## Results for crystals of space group P2_1/m that contain tellurium: lattice parameter a, lattice parameter b and density

The table lists the lattice parameter a, lattice parameter b and density of 6 crystals of space group P2_1/m that contain tellurium. All values come from calculations with PET-OMAD-S in UPET.

```
crystal,a (Å),b (Å),density (g/cm³)
Pt2TeS,6.5765,3.791,11.283
PdSnTe2,6.7456,4.454,7.375
PdPtTe2,6.7957,3.968,10.418
Pb3TeSe2,7.6267,4.389,8.359
SnPbTeSe,8.7856,4.372,7.430
In6Te7,9.8972,4.350,6.745
```

In most pairs of crystals, the one with the higher density has the smaller lattice parameter a. Pb3TeSe2 runs against this trend. Its density is higher than that of PdSnTe2 (8.359 g/cm³ against 7.375 g/cm³), yet its lattice parameter a is larger (7.6267 Å against 6.7456 Å).

The lattice parameter a ranges from 6.5765 Å for Pt2TeS to 9.8972 Å for In6Te7. PdSnTe2 and SnPbTeSe have nearly the same density (7.375 g/cm³ and 7.430 g/cm³) but clearly different lattice parameters a (6.7456 Å and 8.7856 Å).